### Calculated minimum direct gaps of crystals that contain zinc

I used VASP with PBE0 to calculate the minimum direct gaps of 13 crystals that contain zinc. The table collects the results. All calculations start from structures that I relaxed earlier with r2SCAN. The mean atomic mass is listed for reference and follows from the formula alone.

| crystal | structure | mean atomic mass (u) | minimum direct gap (eV) |
|---|---|---|---|
| ZnCd5SeS5 | P31m | 72 | 2.866 |
| ZrZnO3 | R-3 | 41 | 6.447 |
| ZnSe | P4_2/mnm | 72 | 3.227 |
| Mg2ZnO3 | P-6m2 | 27 | 4.920 |
| MgZn4S5 | R3m | 45 | 4.152 |
| ZnCd3SeS3 | Pm | 72 | 2.946 |
| V2Zn3O8 | Cmce | 33 | 5.066 |
| Zn2TeSe | R3m | 84 | 2.170 |
| Mg2ZnO3 | P-3m1 | 27 | 4.808 |
| ZnHg3SeS3 | Pm | 105 | 1.598 |
| Mg3ZnTe4 | P-43m | 81 | 3.369 |
| Cu2ZnSnSe4 | I-4 | 78 | 1.401 |
| ZnCu2SnSeS3 | P1 | 61 | 1.877 |

The minimum direct gap of ZrZnO3, 6.447 eV, is the largest in the table, and that of Cu2ZnSnSe4, 1.401 eV, is the smallest. I find that a higher mean atomic mass usually goes with a smaller minimum direct gap here. The tendency does not hold for Mg3ZnTe4 and ZnCu2SnSeS3. The mean atomic mass of Mg3ZnTe4 is higher (81 u against 61 u), but its minimum direct gap (3.369 eV) is larger than that of ZnCu2SnSeS3 (1.877 eV).